The following table gathers calculated values of the minimum direct gap, interlayer binding energy and mean nearest-neighbour distance for 9 sheets that contain selenium. All of them come from PBE+D3(BJ) calculations carried out in VASP 6.6.1.

| crystal | form | minimum direct gap (eV) | binding energy of the two layers (J/m²) | mean nearest-neighbour distance (Å) |
|---|---|---|---|---|
| MoSeS | turned 180°, S over Se | 1.019 | 0.3538 | 2.446 |
| SnSeS | turned 180°, S over Se | 1.019 | 0.1913 | 2.640 |
| Ga2SeS | parallel, Se over Ga | 1.757 | 0.2881 | 2.410 |
| GaInSe2 | parallel, Se over Ga | 1.085 | 0.2927 | 2.573 |
| PtSeS | parallel, Se over Pt | 1.146 | 0.4325 | 2.442 |
| BiSbTeSe2 | parallel, Se over Se | 0.932 | 0.2226 | 2.899 |
| GaInTeSe | turned 180°, Se over In | 0.209 | 0.2984 | 2.638 |
| MoTeSe | parallel, Te over Mo | 0.763 | 0.5477 | 2.599 |
| GaSbSe2S | parallel, Se over S | 1.144 | 0.2254 | 2.626 |

Crystals with a larger mean nearest-neighbour distance mostly show a smaller minimum direct gap, even if a few do not follow this pattern. The tendency breaks down for SnSeS and MoTeSe: SnSeS has the larger mean nearest-neighbour distance of the two (2.640 Å against 2.599 Å), yet its minimum direct gap (1.019 eV) is larger than that of MoTeSe (0.763 eV). The mean nearest-neighbour distance is largest for BiSbTeSe2 (2.899 Å) and smallest for Ga2SeS (2.410 Å).